The following table covers 11 crystals of three elements. It shows their calculated formation energy, linear thermal expansion coefficient at 300 K, Grüneisen parameter and heat capacity at 300 K, obtained with PET-OMAD-S in UPET 0.3.1.

```
crystal,structure,formation energy (eV/atom),linear thermal expansion at 300 K (×10⁻⁶/K),Grüneisen parameter at 300 K,isobaric heat capacity at 300 K (J/(K·mol of atoms))
Al3InAs4,P-43m,-0.363,4.3,0.524,22.67
Pd6SnPb,Fm-3m,-0.418,14.2,2.630,24.98
GaAlN2,P4/mmm,-0.760,9.7,1.951,18.69
YCu2Sn,Heusler,-0.410,17.2,2.082,24.92
Zn3HgTe4,P-43m,-0.327,7.8,0.811,24.31
Hf3TiC4,Pm-3m,-0.946,6.6,1.731,19.16
AlGa2N3,P3m1,-0.902,3.7,0.799,17.15
ZrTa2B6,R-3m,-0.859,6.4,1.657,16.68
MgZnTe2,P-4m2,-0.599,7.6,0.727,23.87
ScAlAg2,Heusler,-0.362,16.9,2.156,24.44
AlPS4,I-4,-0.577,15.5,0.695,21.04
```

Of all the crystals here, Zn3HgTe4 has the highest formation energy, with -0.327 eV/atom. The lowest formation energy is found for Hf3TiC4, with -0.946 eV/atom. Most crystals with a higher formation energy also have a higher heat capacity at 300 K. This is a tendency, not a strict rule.

Zn3HgTe4 and Pd6SnPb go against this tendency. Zn3HgTe4 has the higher formation energy of the two (-0.327 eV/atom and -0.418 eV/atom), but its heat capacity at 300 K of 24.31 J/(K·mol of atoms) is lower than that of Pd6SnPb, which is 24.98 J/(K·mol of atoms). Another exception is ZrTa2B6 compared with Hf3TiC4. ZrTa2B6 has the higher formation energy, -0.859 eV/atom against -0.946 eV/atom. Yet its heat capacity at 300 K is lower, 16.68 J/(K·mol of atoms) compared with 19.16 J/(K·mol of atoms).